The 13 films with (010) faces in the table below are compared by their electron affinity, ionisation energy, band gap and surface energy. Every entry is a calculated value, obtained with HSE06 as implemented in VASP.

| crystal | crystal structure | film | electron affinity (eV) | ionisation energy (eV) | band gap (eV) | surface energy (J/m²) |
|---|---|---|---|---|---|---|
| BaMgF4(010) | Cmc2_1 | 21.9 Å | 0.866 | 9.44 | 8.573 | 0.317 |
| HfO2(010) | Pnma | 9.9 Å | 3.171 | 8.53 | 5.361 | 1.292 |
| GaHO2(010) | Pnma | 7.4 Å | 3.355 | 7.73 | 4.371 | 1.298 |
| NbAlO4(010) | P2_12_12 | 9.9 Å | 3.677 | 7.65 | 3.971 | 1.171 |
| Mg2CdSe3(010) | Cc | 19.0 Å | 3.734 | 6.75 | 3.012 | 0.408 |
| MgHgS2(010) | Cm | 10.3 Å | 3.955 | 6.62 | 2.663 | 0.399 |
| CaAl2O4(010) | P2_1/m | 9.4 Å | 1.019 | 6.36 | 5.340 | 0.985 |
| SrS3(010) | Aea2 | 16.1 Å | 3.258 | 5.58 | 2.321 | 0.258 |
| Al4Sb2AsP(010) | Cm | 10.4 Å | 4.297 | 5.57 | 1.268 | 0.676 |
| Al2BAs3(010) | Imm2 | 5.7 Å | 4.238 | 4.92 | 0.684 | 1.114 |
| Li2O(010) | Pnma | 7.7 Å | 0.974 | 4.84 | 3.862 | 0.861 |
| CaO2(010) | C2/c | 8.9 Å | 1.128 | 4.31 | 3.179 | 1.393 |
| Sr2MgSb2(010) | Cmc2_1 | 8.8 Å | 2.025 | 3.37 | 1.343 | 0.606 |

As a rule, though not without exceptions, the ionisation energy rises with the band gap. The tendency does not hold everywhere. For Li2O(010), the band gap is 3.862 eV, above the 2.663 eV of MgHgS2(010), but the ionisation energy of Li2O(010), 4.84 eV, is lower than that of MgHgS2(010), 6.62 eV. Among these crystals, BaMgF4(010) has the largest band gap, at 8.573 eV, and Al2BAs3(010) the smallest, at 0.684 eV.